### A table of crystals that contain arsenic with their density, mean nearest-neighbour distance and formation energy

We start from a table of 12 crystals that contain arsenic. The columns give the density, mean nearest-neighbour distance and formation energy, which were obtained from PET-MAD-S 1.6 calculations run in UPET 0.3.1. Note the difference in kind here: the mean atomic mass comes from the formula alone, not from the calculations.

```
crystal,structure,density (g/cm³),mean nearest-neighbour distance (Å),formation energy (eV/atom),mean atomic mass (u)
B3AsN2,I-4m2,4.7,1.6861,-0.311,22.6
B2AsN,Cm,4.9,1.7218,-0.147,27.6
NaAsF4,R-3m,3.8,2.1583,-2.300,29.0
Ga4AsP2N,R3m,4.8,2.2226,-0.322,53.7
InBAs2,R3m,5.6,2.2250,0.135,68.9
Al2Ga2B3As7,I-4m2,4.8,2.2543,-0.160,53.6
In8SbAs4PN2,P1,5.8,2.4065,-0.126,87.4
MgPtAs2,R3m,6.4,2.4413,-0.137,92.3
Ga5InAs6,P31m,5.3,2.4694,-0.415,76.1
Sc3AgAs2Te2,P-4m2,4.7,2.6987,-0.948,81.0
In5Sb3As2,R3m,5.6,2.7149,-0.272,108.9
MgIn2As,Cm,5.5,2.7587,-0.200,82.2
```

Now compare formation energy with density. On the whole, the crystals with a higher formation energy are also the ones whose density is higher. An exception appears with B2AsN and In5Sb3As2. Although B2AsN has the higher formation energy (-0.147 eV/atom against -0.272 eV/atom), its density of 4.9 g/cm³ is lower than the 5.6 g/cm³ of In5Sb3As2. Reading down the formation energy column, InBAs2 has the highest value at 0.135 eV/atom, and NaAsF4 has the lowest at -2.300 eV/atom.